# Band gap and effective electron mass for a set of crystals of space group R3 that contain oxygen

For 9 crystals of space group R3 that contain oxygen, we collect here the band gap and effective electron mass as obtained from LDA calculations carried out in SIESTA. The structures used here had previously been relaxed with PBEsol. Unlike the other columns, the mean atomic mass is fixed by the formula and needs no calculation.

```
crystal    band gap (eV)  mean atomic mass (u)  electron mass (mₑ)
HfTiMn2O6           1.26                  43.2                 2.1
GaIn3O6             1.26                  51.0                 0.2
AlIn3O6             1.68                  46.7                 0.2
SiGeSn2O6           1.96                  43.4                 0.8
AlGaIn2O6           2.10                  42.2                 0.2
AlBi3O6             2.14                  75.0                 1.2
Mg2SiSnO6           3.46                  29.1                 0.4
Al3InO6             3.64                  29.2                 0.4
Sc3AlO6             4.28                  25.8                 2.4
```

Crystals with a higher mean atomic mass tend to have a smaller band gap. Among the departures from this tendency is AlBi3O6. Its mean atomic mass of 75.0 u exceeds the 43.2 u of HfTiMn2O6, whereas its band gap (2.14 eV) is larger than the 1.26 eV found for HfTiMn2O6.